This table summarizes maximum atomic spin moment and gap between filled and empty levels of 10 nitrogen interstitials, as computed at the HSE06@PBE level with GPAW 26.7.0. Crystal structures were relaxed beforehand with PBE.

| crystal | crystal structure | defect | max. spin moment of an atom (μB) | gap between filled and empty levels (eV) |
|---|---|---|---|---|
| ZrO2 | P4_2/mnm | N interstitial, cell of 25 atoms | 0.24 | 3.0 |
| Si5GeN8 | Pm | N interstitial, cell of 43 atoms | 0.16 | 2.4 |
| AlN | zinc blende | N interstitial, cell of 55 atoms | 0.24 | 2.4 |
| Si2GeN4 | Pm | N interstitial, cell of 29 atoms | 0.17 | 2.2 |
| Al3InN4 | P-43m | N interstitial, cell of 33 atoms | 0.15 | 2.1 |
| Al2Ga3InN6 | Cm | N interstitial, cell of 25 atoms | 0.22 | 2.0 |
| AlGa2N3 | P3m1 | N interstitial, cell of 37 atoms | 0.22 | 2.0 |
| Li16Nb2N8O | R-3 | N interstitial, cell of 28 atoms | 0.17 | 1.9 |
| AlGaInN3 | P3m1 | N interstitial, cell of 37 atoms | 0.22 | 1.6 |
| SiGe5N8 | I-4 | N interstitial, cell of 29 atoms | 0.18 | 1.5 |

A mean maximum atomic spin moment of 0.17 μB is found for the 3 crystals that contain germanium. The remaining crystals average 0.21 μB. In this set, maximum atomic spin moment and gap between filled and empty levels appear unrelated.